### Crystals that contain silicon: density of states near the Fermi level, volume per atom, formation energy and maximum zone-centre phonon frequency without LO shift

Listed below are 6 crystals that contain silicon with their density of states near the Fermi level, volume per atom, formation energy and maximum zone-centre phonon frequency without LO shift, all calculated in VASP with PBEsol.

```
crystal	structure	DOS within 0.2 eV of the Fermi level (states/eV per atom)	volume per atom (Å³)	formation energy (eV/atom)	max. phonon at Γ, no LO shift (cm⁻¹)
FeSi	CsCl type	0.35	10.205	-0.64	330
CoSi	CsCl type	0.89	10.430	-0.53	283
NiIrSi	half-Heusler	0.81	13.789	-0.02	270
NiAgSi4	P4/mmm	0.37	15.371	0.00	343
Cr6InSi	Pm-3	0.62	12.275	0.02	382
Si5C3	P-4m2	0.20	12.135	0.03	773
```

Of the crystals listed, CoSi has the highest density of states near the Fermi level, at 0.89 states/eV per atom, and Si5C3 the lowest, at 0.20 states/eV per atom. As a rule, the maximum zone-centre phonon frequency without LO shift is lower where the density of states near the Fermi level is higher, with some exceptions. One exception is Cr6InSi. It has a higher density of states near the Fermi level than FeSi, 0.62 states/eV per atom against 0.35 states/eV per atom, but a higher maximum zone-centre phonon frequency without LO shift, 382 cm⁻¹ against 330 cm⁻¹.